# Point defects in crystals that contain gallium and their calculated maximum gap near the Fermi level, distance to the site's neighbours and change in volume per atom

We collect here the maximum gap near the Fermi level, distance to the site's neighbours and change in volume per atom of 12 point defects in crystals that contain gallium. Each value was computed with HSE06 using the unnamed code.

<table>
<tr><th>crystal</th><th>crystal structure</th><th>defect</th><th>max. gap near the Fermi level (eV)</th><th>mean distance to neighbours (Å)</th><th>change in volume (%)</th></tr>
<tr><td>GaCuSe2</td><td>I-42d</td><td>V-doped, cell of 40 atoms</td><td>0.4</td><td>2.543</td><td>0.9</td></tr>
<tr><td>YGaO3</td><td>P6_3cm</td><td>S-doped, cell of 30 atoms</td><td>4.0</td><td>2.197</td><td>4.6</td></tr>
<tr><td>GaCd2AgTe4</td><td>I-42m</td><td>Al-doped, cell of 32 atoms</td><td>1.4</td><td>2.633</td><td>0.0</td></tr>
<tr><td>ZnGa2O4</td><td>spinel</td><td>B-doped, cell of 56 atoms</td><td>4.1</td><td>1.569</td><td>-1.3</td></tr>
<tr><td>GaAgTe2</td><td>I-42d</td><td>6.25% As</td><td>1.1</td><td>2.500</td><td>-1.7</td></tr>
<tr><td>ZnGaNO</td><td>Pca2_1</td><td>As-doped, cell of 32 atoms</td><td>2.1</td><td>2.300</td><td>4.7</td></tr>
<tr><td>Ga2In5As5P2</td><td>R3m</td><td>Ge-doped, cell of 42 atoms</td><td>0.4</td><td>2.551</td><td>0.7</td></tr>
<tr><td>GaInCuAgTe4</td><td>I-4</td><td>12.5% Hg</td><td>1.0</td><td>2.800</td><td>0.4</td></tr>
<tr><td>Al4Ga2As3P3</td><td>P3m1</td><td>Be-doped, cell of 48 atoms</td><td>1.9</td><td>2.252</td><td>-1.1</td></tr>
<tr><td>GaHgSbTe</td><td>R3m</td><td>6.25% Se</td><td>0.3</td><td>2.672</td><td>-1.0</td></tr>
<tr><td>Ga3B4P7</td><td>I-4m2</td><td>25% Sn</td><td>0.6</td><td>2.528</td><td>13.0</td></tr>
<tr><td>Ga2Te3</td><td>I4_1md</td><td>P-doped, cell of 30 atoms</td><td>0.7</td><td>2.364</td><td>-0.7</td></tr>
</table>

Across the table, the maximum gap near the Fermi level is largest for B-doped ZnGa2O4 and smallest for GaHgSbTe with 6.25% Se. The two values are 4.1 eV and 0.3 eV. Where the distance to the site's neighbours is larger, the maximum gap near the Fermi level is usually smaller. One exception concerns GaInCuAgTe4 with 12.5% Hg and V-doped GaCuSe2. Of the two, GaInCuAgTe4 with 12.5% Hg has the larger distance to the site's neighbours, at 2.800 Å compared with 2.543 Å. Its maximum gap near the Fermi level of 1.0 eV is nevertheless larger than the 0.4 eV found for V-doped GaCuSe2. The comparison of Al-doped GaCd2AgTe4 with Ga3B4P7 with 25% Sn gives a further counterexample. Although Al-doped GaCd2AgTe4 has a larger distance to the site's neighbours than Ga3B4P7 with 25% Sn (2.633 Å against 2.528 Å), its maximum gap near the Fermi level is larger (1.4 eV against 0.6 eV). A mean maximum gap near the Fermi level of 3.4 eV is found for the 3 crystals that contain oxygen. The other crystals give a mean of 0.9 eV.